We calculate mean nearest-neighbour distance and maximum zone-centre phonon frequency without LO shift for 11 crystals that contain selenium with SevenNet-0, running SevenNet 0.13.0, and list the results below. Unlike the other columns, the mean atomic mass is read off the formula rather than computed.

| crystal | structure | mean atomic mass (u) | mean nearest-neighbour distance (Å) | max. phonon at Γ, no LO shift (cm⁻¹) |
|---|---|---|---|---|
| CaSe3 | Pmm2 | 69 | 2.71 | 223.2 |
| GaInSe3 | P6_3/mmc | 84 | 2.62 | 237.4 |
| Pb2SeS | P4/mmm | 131 | 3.06 | 69.3 |
| AlGaCu2Se4 | P-3m1 | 67 | 2.37 | 344.0 |
| Mg3Te2Se | I-4m2 | 68 | 2.71 | 273.4 |
| NaBiSeS | Pmn2_1 | 86 | 2.87 | 213.0 |
| SrTiSeO2 | Pmm2 | 49 | 2.20 | 794.2 |
| KLiNb2Se4 | P-3m1 | 68 | 2.72 | 275.7 |
| TiGeSe4 | Cmmm | 73 | 2.53 | 261.4 |
| Pb4TeSeS2 | Pmmm | 137 | 3.07 | 184.6 |
| Al2SeS | Pmn2_1 | 41 | 2.37 | 411.3 |

Among these crystals, Pb4TeSeS2 shows the largest mean nearest-neighbour distance (3.07 Å), while SrTiSeO2 shows the smallest (2.20 Å). The maximum zone-centre phonon frequency without LO shift and the mean nearest-neighbour distance tend to move in opposite directions: a higher maximum zone-centre phonon frequency without LO shift usually comes with a smaller mean nearest-neighbour distance. Compare KLiNb2Se4 with GaInSe3: the maximum zone-centre phonon frequency without LO shift of KLiNb2Se4 is higher (275.7 cm⁻¹ against 237.4 cm⁻¹), and still its mean nearest-neighbour distance is larger, at 2.72 Å against 2.62 Å.